### Computed maximum gap near the Fermi level and maximum atomic spin moment for a set of point defects in crystals that contain gallium

Listed below are the maximum gap near the Fermi level and maximum atomic spin moment of 10 point defects in crystals that contain gallium, each of them calculated at the PBE+D3(BJ) level with CP2K. The crystal structures used in these calculations had previously been relaxed with PBE.

| crystal | crystal structure | defect | max. gap near the Fermi level (eV) | max. spin moment of an atom (μB) |
|---|---|---|---|---|
| Li2AlGaTe4 | I-4 | Al vacancy, cell of 31 atoms | 1.044 | 0.469 |
| La2AlGaO6 | R-3 | Pb-doped, cell of 40 atoms | 2.229 | 0.434 |
| AlGa2N3 | P6_3mc | Pb-doped, cell of 36 atoms | 1.163 | 0.252 |
| Al2GaInO6 | R3 | In vacancy, cell of 39 atoms | 2.595 | 0.565 |
| AlGaCu2S4 | P-3m1 | F interstitial, cell of 33 atoms | 0.735 | 0.198 |
| Al2GaN3 | Cmc2_1 | N-on-Al antisite (site 2 of 2), cell of 24 atoms | 0.574 | 0.000 |
| GaAlP2 | R3m | P vacancy (next to 3 Al and 1 Ga), cell of 27 atoms | 1.104 | 0.382 |
| GaN | wurtzite | Ga interstitial, cell of 37 atoms | 0.929 | 0.285 |
| Ga3PO7 | R3m | Ga vacancy, cell of 32 atoms | 2.594 | 0.780 |
| Al3GaO6 | R3 | 8.33% Sn | 3.093 | 0.631 |

In most cases, a crystal whose maximum atomic spin moment is larger than that of another also has the larger maximum gap near the Fermi level of the two, though some pairs depart from this pattern. The comparison between the Al vacancy in Li2AlGaTe4 and Pb-doped AlGa2N3 does not fit this picture. The maximum atomic spin moment of the Al vacancy in Li2AlGaTe4 is 0.469 μB, larger than the 0.252 μB of Pb-doped AlGa2N3, but the maximum gap near the Fermi level of the Al vacancy in Li2AlGaTe4 is smaller, at 1.044 eV compared with 1.163 eV.

For the 4 crystals that contain oxygen, the maximum atomic spin moment averages 0.603 μB, whereas for the remaining crystals it averages 0.264 μB. Within this set, the Ga vacancy in Ga3PO7 has the largest maximum atomic spin moment, at 0.780 μB, whereas the N-on-Al antisite in Al2GaN3 has the smallest maximum atomic spin moment, at 0.000 μB.